**Overview of band gaps for crystals of two elements**

For 17 crystals of two elements, the table lists band gaps. These are calculated values, obtained with r2SCAN+D4 in the unnamed code. The mean atomic mass follows from the formula alone and needs no calculation of this kind.

\begin{tabular}{lrrr}
\hline
crystal & structure & mean atomic mass (u) & band gap (eV) \\
\hline
MgB2 & AlB2 type & 15 & 0.0 \\
MgC2 & rutile & 16 & 2.9 \\
Na2S & antifluorite & 26 & 3.1 \\
CuF2 & rutile & 34 & 0.0 \\
ScCl3 & R-3 & 38 & 4.2 \\
SrF2 & fluorite & 42 & 7.6 \\
BeBr2 & Ibam & 56 & 6.0 \\
Sn2S3 & Pnma & 67 & 0.9 \\
LiI & rock salt & 67 & 5.0 \\
SnO & Pmn2\_1 & 67 & 1.7 \\
MnBr2 & Fd-3m & 72 & 2.5 \\
SrBr2 & Pnma & 82 & 5.2 \\
RbBr & zinc blende & 83 & 4.7 \\
CdTe & rock salt & 120 & 0.0 \\
CdI2 & P3m1 & 122 & 2.7 \\
PbI2 & R-3m & 154 & 2.7 \\
TlI & CsCl type & 166 & 2.1 \\
\hline
\end{tabular}

The band gap does not follow the mean atomic mass in any clear way in this set.